Defect formation energy and outward shift of the neighbours for a set of point defects in crystals that contain sulfur

This table lists the defect formation energy and outward shift of the neighbours of 9 point defects in crystals that contain sulfur, which I calculated with PET-OMat-S in UPET.

| crystal | crystal structure | defect | defect formation energy (eV) | mean outward shift of neighbours (Å) |
|---|---|---|---|---|
| CdZnS2 | P3m1 | Cd vacancy, cell of 35 atoms | 3.5 | -0.2 |
| Bi3SbTe3S3 | – | S vacancy (next to 5 Bi and 1 Sb), sheet, cell of 19 atoms | 1.8 | -0.1 |
| Lu4Se3S | Pm-3m | S-on-Se antisite, cell of 32 atoms | -0.7 | -0.1 |
| Zn5Te2Se2S | R3m | Se-on-Te antisite (site 1 of 2), cell of 30 atoms | -0.6 | -0.1 |
| Mg6TeSe3S2 | P3m1 | Mg vacancy (next to 3 Se and 1 Te), cell of 47 atoms | 4.0 | -0.1 |
| Pb4Se3S | Pmmm | Se-on-Pb antisite (site 3 of 3), cell of 32 atoms | 2.5 | -0.1 |
| Cd3Hg3Se5S | P3m1 | S-on-Hg antisite (site 2 of 3), cell of 36 atoms | 1.8 | -0.1 |
| NaS | P6_3/mmc | Na vacancy (site 2 of 2), cell of 31 atoms | 2.1 | 0.0 |
| Zn2Cd2TeSe2S | P3m1 | Zn vacancy (next to 3 S and 1 Se), cell of 31 atoms | 2.8 | 0.0 |

The defect formation energy and the outward shift of the neighbours appear unrelated in this set of crystals. I find the highest defect formation energy for the Mg vacancy in Mg6TeSe3S2 (4.0 eV) and the lowest defect formation energy for the S-on-Se antisite in Lu4Se3S (-0.7 eV). I treat every defect as neutral, and the energies are given for exchange of atoms with the pure elements.